For this table I ran UPET 0.3.1 with PET-MAD-S 1.6+D3(BJ) on 14 crystals of space group Imm2 and took their density and volume per atom from the output. Keep in mind that the mean atomic mass is not a computed result. It is fixed by the composition.

<table>
<tr><th>crystal</th><th>density (g/cm³)</th><th>mean atomic mass (u)</th><th>volume per atom (Å³)</th></tr>
<tr><td>AlGa2Sb3</td><td>5.1</td><td>88.6</td><td>28.64</td></tr>
<tr><td>Al3SbP2</td><td>3.2</td><td>44.1</td><td>22.84</td></tr>
<tr><td>AlBN2</td><td>2.8</td><td>16.5</td><td>9.90</td></tr>
<tr><td>AlIn2SbP2</td><td>4.6</td><td>73.4</td><td>26.33</td></tr>
<tr><td>AlGa2As3</td><td>4.8</td><td>65.2</td><td>22.50</td></tr>
<tr><td>Cd4HgTe4Se</td><td>6.2</td><td>124.0</td><td>33.35</td></tr>
<tr><td>GaIn2As3</td><td>5.6</td><td>87.4</td><td>26.06</td></tr>
<tr><td>Cd5Hg2Te6Se</td><td>6.4</td><td>129.1</td><td>33.69</td></tr>
<tr><td>AlGa2N3</td><td>5.3</td><td>34.7</td><td>10.96</td></tr>
<tr><td>Al3Sb2As</td><td>4.1</td><td>66.6</td><td>26.77</td></tr>
<tr><td>AlIn2As3</td><td>5.1</td><td>80.2</td><td>26.02</td></tr>
<tr><td>In5As3P2</td><td>5.3</td><td>86.1</td><td>26.91</td></tr>
<tr><td>Ga2InSb3</td><td>5.7</td><td>103.3</td><td>30.31</td></tr>
<tr><td>AlGa2P3</td><td>3.6</td><td>43.2</td><td>20.05</td></tr>
</table>

As far as I can see, density and mean atomic mass tend to rise together here. I'd point out AlGa2N3 and AlIn2SbP2 as a counterexample. AlGa2N3 has a density of 5.3 g/cm³ and AlIn2SbP2 one of 4.6 g/cm³, while their mean atomic masses are 34.7 u and 73.4 u, so the mean atomic mass of AlGa2N3 is lower. Although the atoms of AlIn2SbP2 are heavier than those of AlGa2N3, each takes up more room (26.33 Å³ against 10.96 Å³), and that is why AlIn2SbP2 is the less dense of the two.